The table below lists electron affinity and band gap for 8 films that contain gallium, all calculated with PBE in VASP.

| crystal | crystal structure | film | electron affinity (eV) | band gap (eV) |
|---|---|---|---|---|
| Ga3InSb4(11-20) | R3m | 8.9 Å | 4.0 | 0.6 |
| GaIn2Sb3(100) | I-4m2 | 9.2 Å | 4.0 | 0.5 |
| AlGaTlP3(010) | Imm2 | 8.0 Å | 4.0 | 1.1 |
| AlGaSe3(010) | Cc | 6.8 Å | 4.2 | 1.5 |
| GaIn2N3(100) | I-4m2 | 3.4 Å | 4.3 | 0.9 |
| GaInS3(10-10) | R32 | 5.6 Å | 4.4 | 1.9 |
| Ga2AsN(11-20) | R3m | 5.4 Å | 4.6 | 0.3 |
| LiGaSe2(11-20) | R3m | 12.2 Å | 4.6 | 0.9 |

There is no obvious pattern connecting electron affinity with band gap in the table.